Results for films that contain palladium, density of states near the Fermi level and work function

Calculated here with PBEsol in CP2K 2026.2: density of states near the Fermi level and work function of 10 films that contain palladium, one row per crystal. Relaxation of the structures was done separately, with PBE, ahead of these runs.

```
crystal,crystal structure,film,DOS within 0.2 eV of the Fermi level (states/eV per atom),work function (eV)
PdPtTe2(001),C2/m,6.8 Å,0.539,4.53
CoPdO2(11-20),R-3m,8.6 Å,0.566,4.63
YPdGe(110),half-Heusler,4.5 Å,0.888,3.23
Ca2CdPd(010),–,"8 Å, Ca at the surface",0.567,2.78
TiPdGe(10-10),P-62m,9.6 Å,0.888,4.34
YPd2Sb2(100),P4/nmm,6.7 Å,0.395,3.97
PdSi(010),Pnma,5.2 Å,0.379,4.64
Au2Pd7(110),–,"12 Å, Au at the surface",1.721,5.36
PdSe2(010),Pa-3,9.4 Å,0.414,4.99
Cu5Pd(100),C2/m,12.7 Å,0.363,4.93
```

Range of density of states near the Fermi level: from 0.363 states/eV per atom for Cu5Pd(100) up to 1.721 states/eV per atom for Au2Pd7(110). Plotted against each other, work function and density of states near the Fermi level scatter without a clear trend in this set.